For 9 crystals that contain gold, the Fermi velocity and formation energy were calculated with PBEsol using VASP, and the results are collected in the following table. No calculation is needed for the mean atomic mass, which is given by the formula.

```
crystal               mean Fermi velocity (×10⁵ m/s)  formation energy (eV/atom)  mean atomic mass (u)
AuIr (CsCl type)                               3.713                       0.610                194.59
AgAu2Ge (P-6m2)                                8.266                       0.120                143.61
InNiAuSn (P3m1)                                7.618                      -0.240                122.30
Zn2Au (antifluorite)                          11.442                      -0.104                109.24
Ni2AuSb (Heusler)                              5.363                      -0.071                109.03
Ni2AuSn (P4/mmm)                               3.851                      -0.151                108.27
Zn2AuGe (F-43m)                                9.659                       0.125                100.09
AlCu2Au (F-43m)                               12.239                      -0.234                 87.76
VAuSeO (Pmm2)                                  3.148                      -0.676                 85.72
```

Of all the entries, AlCu2Au reaches the highest Fermi velocity and VAuSeO the lowest Fermi velocity, at 12.239 ×10⁵ m/s and 3.148 ×10⁵ m/s respectively. Here, formation energy and Fermi velocity vary without any clear connection between them.